# How crystals of three elements compare in density and volume per atom

For 11 crystals of three elements, we calculated the density and volume per atom. The calculations used PBEsol and were carried out in the unnamed code. No calculation was needed for the mean atomic mass. The chemical formula fixes it.

| crystal | density (g/cm³) | mean atomic mass (u) | volume per atom (Å³) |
|---|---|---|---|
| AlCuTe2 (I-42d) | 5.349 | 86.43 | 26.829 |
| MgSn3O4 (P-1) | 5.399 | 55.55 | 17.088 |
| SrZrO3 (P6_3/mmc) | 5.153 | 45.37 | 14.620 |
| LaSO (Cmce) | 5.483 | 62.32 | 18.873 |
| In2Au2Sn (P-3m1) | 10.628 | 148.46 | 23.194 |
| Ti6GaSn (P-6m2) | 5.950 | 59.45 | 16.593 |
| VPdPt (Pmmm) | 13.937 | 117.48 | 13.998 |
| LiPbP (P4_2/mmc) | 5.371 | 81.70 | 25.258 |
| Ga2CS (P6_3/mmc) | 5.877 | 45.88 | 12.964 |
| ScAlO3 (cubic perovskite) | 4.239 | 23.99 | 9.397 |
| Al2PbO4 (Ama2) | 5.439 | 46.45 | 14.181 |

Look down the table, and a pattern appears. A higher mean atomic mass generally goes with a larger volume per atom. Compare VPdPt with MgSn3O4. The mean atomic mass is 117.48 u for VPdPt and 55.55 u for MgSn3O4. The volume per atom is 13.998 Å³ for VPdPt and 17.088 Å³ for MgSn3O4. So VPdPt has the higher mean atomic mass but the smaller volume per atom. In2Au2Sn and AlCuTe2 likewise do not fit. The mean atomic mass of In2Au2Sn (148.46 u) is higher than that of AlCuTe2 (86.43 u). The volume per atom of In2Au2Sn (23.194 Å³) is nevertheless smaller than that of AlCuTe2 (26.829 Å³). At the top of the volume per atom scale sits AlCuTe2, with 26.829 Å³. At the bottom sits ScAlO3, with 9.397 Å³. The 5 crystals that contain oxygen have a mean volume per atom of 14.832 Å³. The others average 19.806 Å³.